**Films with (110) faces: surface energy, mean nearest-neighbour distance, ionisation energy and minimum direct gap**

The table below lists 13 films with (110) faces with their surface energy, mean nearest-neighbour distance, ionisation energy and minimum direct gap, all of them calculated with r2SCAN in VASP.

```json
[
  {"crystal": "HgTe(110)", "crystal structure": "zinc blende", "film": "11.5 Å", "surface energy (J/m²)": 0.2, "mean nearest-neighbour distance (Å)": 2.8010, "ionisation energy (eV)": 5.060, "minimum direct gap (eV)": 0.607},
  {"crystal": "CdSnP2(110)", "crystal structure": "I-42d", "film": "6.3 Å", "surface energy (J/m²)": 0.7, "mean nearest-neighbour distance (Å)": 2.4915, "ionisation energy (eV)": 5.496, "minimum direct gap (eV)": 0.904},
  {"crystal": "Cs2Te3(110)", "crystal structure": "Cmc2_1", "film": "13.7 Å", "surface energy (J/m²)": 0.1, "mean nearest-neighbour distance (Å)": 3.1993, "ionisation energy (eV)": 4.101, "minimum direct gap (eV)": 1.031},
  {"crystal": "HgCdTe2(110)", "crystal structure": "Pmc2_1", "film": "8.0 Å", "surface energy (J/m²)": 0.2, "mean nearest-neighbour distance (Å)": 2.7700, "ionisation energy (eV)": 5.336, "minimum direct gap (eV)": 1.335},
  {"crystal": "PbS(110)", "crystal structure": "rock salt", "film": "12.5 Å", "surface energy (J/m²)": 0.3, "mean nearest-neighbour distance (Å)": 2.7599, "ionisation energy (eV)": 4.688, "minimum direct gap (eV)": 1.465},
  {"crystal": "CdSe(110)", "crystal structure": "zinc blende", "film": "8.8 Å", "surface energy (J/m²)": 0.4, "mean nearest-neighbour distance (Å)": 2.6053, "ionisation energy (eV)": 6.000, "minimum direct gap (eV)": 1.777},
  {"crystal": "SnS2(110)", "crystal structure": "I-42d", "film": "9.7 Å", "surface energy (J/m²)": 0.6, "mean nearest-neighbour distance (Å)": 2.3520, "ionisation energy (eV)": 6.779, "minimum direct gap (eV)": 1.978},
  {"crystal": "CdS(110)", "crystal structure": "zinc blende", "film": "10.3 Å", "surface energy (J/m²)": 0.5, "mean nearest-neighbour distance (Å)": 2.5021, "ionisation energy (eV)": 6.208, "minimum direct gap (eV)": 1.982},
  {"crystal": "ZnTe(110)", "crystal structure": "zinc blende", "film": "13.1 Å", "surface energy (J/m²)": 0.3, "mean nearest-neighbour distance (Å)": 2.6094, "ionisation energy (eV)": 5.422, "minimum direct gap (eV)": 2.159},
  {"crystal": "MgZnSe2(110)", "crystal structure": "I-42d", "film": "8.2 Å", "surface energy (J/m²)": 0.5, "mean nearest-neighbour distance (Å)": 2.4358, "ionisation energy (eV)": 6.279, "minimum direct gap (eV)": 2.927},
  {"crystal": "ZnS(110)", "crystal structure": "zinc blende", "film": "3.8 Å", "surface energy (J/m²)": 0.4, "mean nearest-neighbour distance (Å)": 2.2449, "ionisation energy (eV)": 6.327, "minimum direct gap (eV)": 3.339},
  {"crystal": "LiF(110)", "crystal structure": "rock salt", "film": "4.3 Å", "surface energy (J/m²)": 1.0, "mean nearest-neighbour distance (Å)": 1.9403, "ionisation energy (eV)": 7.233, "minimum direct gap (eV)": 6.595},
  {"crystal": "Rb2SiF6(110)", "crystal structure": "Fm-3m", "film": "9.1 Å", "surface energy (J/m²)": 0.2, "mean nearest-neighbour distance (Å)": 1.9678, "ionisation energy (eV)": 8.519, "minimum direct gap (eV)": 7.631}
]
```

The minimum direct gap and the ionisation energy go the same way on the whole, in that the larger the one, the higher the other, as a rule rather than without fail. Compare PbS(110) with CdSnP2(110). The minimum direct gap is larger for PbS(110) (1.465 eV against 0.904 eV), but the ionisation energy of PbS(110) is lower (4.688 eV against 5.496 eV). Likewise, if you compare Cs2Te3(110) with HgTe(110), you find that the minimum direct gap of Cs2Te3(110) is larger, at 1.031 eV versus 0.607 eV, but the ionisation energy of Cs2Te3(110) (4.101 eV) is lower than that of HgTe(110) (5.060 eV). Averaged over the 4 crystals that contain tellurium, the minimum direct gap is 1.283 eV. For the remaining ones it is 3.178 eV. Rb2SiF6(110) comes out with the largest minimum direct gap in the table, 7.631 eV, while HgTe(110) has the smallest, 0.607 eV.